For 20 crystals of three elements, the formation energy, volume per atom and density were calculated with LDA. The calculations were run in CP2K 2026.2, and the results are collected in the table below. The column of mean atomic masses is derived from the formula, not from the calculations.

```
crystal              formation energy (eV/atom)  mean atomic mass (u)  volume per atom (Å³)  density (g/cm³)
FeCo2Ni (P4/mmm)                           0.00                    58                 10.33            9.338
Ca4GaSb (R-3m)                            −0.62                    59                 31.45            3.096
NiSnH3 (Cmcm)                              0.01                    36                 10.66            5.623
Zn5TeS4 (R-3m)                            −0.55                    58                 16.76            5.774
Mg2SbSe2 (P6_3/mmc)                       −0.39                    66                 23.98            4.548
Si3Sn3N8 (Cc)                             −0.67                    39                 12.99            5.043
Ge2TeSe (P4/mmm)                          −0.10                    88                 23.32            6.263
Y2Al5N7 (R-3m)                            −1.58                    29                  9.73            5.007
PbTiO3 (I4/m)                             −2.58                    61                 13.91            7.235
MoSeS (R3m)                               −0.89                    69                 18.10            6.330
Ga4AsN3 (P3m1)                            −0.43                    49                 13.53            6.073
CdSiS2 (P-6m2)                            −0.27                    51                 20.83            4.078
Mg2SeS (Cm)                               −1.30                    40                 24.11            2.748
Cs2SnCl6 (Fm-3m)                          −1.76                    66                 27.98            3.938
Zr2CN (P-3m1)                             −1.47                    52                 12.02            7.200
MgHgSe2 (R3m)                             −0.67                    96                 27.02            5.882
Si3Ge3C2 (P3m1)                            0.46                    41                 14.84            4.561
Cd6BiAs3 (R-3m)                            0.16                   111                 25.17            7.312
In6As5N (P31m)                            −0.16                    90                 25.04            5.954
AgSbI4 (P3m1)                             −0.48                   123                 32.65            6.249
```

The formation energy ranges from −2.58 eV/atom for PbTiO3 to 0.46 eV/atom for Si3Ge3C2. Knowing the formation energy of a crystal in this table says little about its density.